Formation energies computed for crystals that contain arsenic

The table below lists the formation energies of 9 crystals that contain arsenic, calculated with RPA@r2SCAN in VASP 6.6.1. The crystal structures had previously been relaxed with HSE06. The mean atomic mass is not a calculated quantity but follows directly from the chemical formula.

| crystal | mean atomic mass (u) | formation energy (eV/atom) |
|---|---|---|
| B2SbAs (Cm) | 55 | 0.106 |
| B4As3N (P-43m) | 35 | 0.033 |
| GaBAsP (Pmm2) | 47 | -0.188 |
| B4As3P (Cm) | 37 | -0.221 |
| B4AsN3 (P-43m) | 20 | -0.301 |
| B2AsP (Cm) | 32 | -0.305 |
| GaInAsP (Pmm2) | 73 | -0.365 |
| B4AsP3 (Cm) | 26 | -0.397 |
| AlGaAsP (Pmm2) | 51 | -0.594 |

No clear relation between the mean atomic mass and the formation energy is apparent in these data. The formation energy ranges from -0.594 eV/atom for AlGaAsP to 0.106 eV/atom for B2SbAs.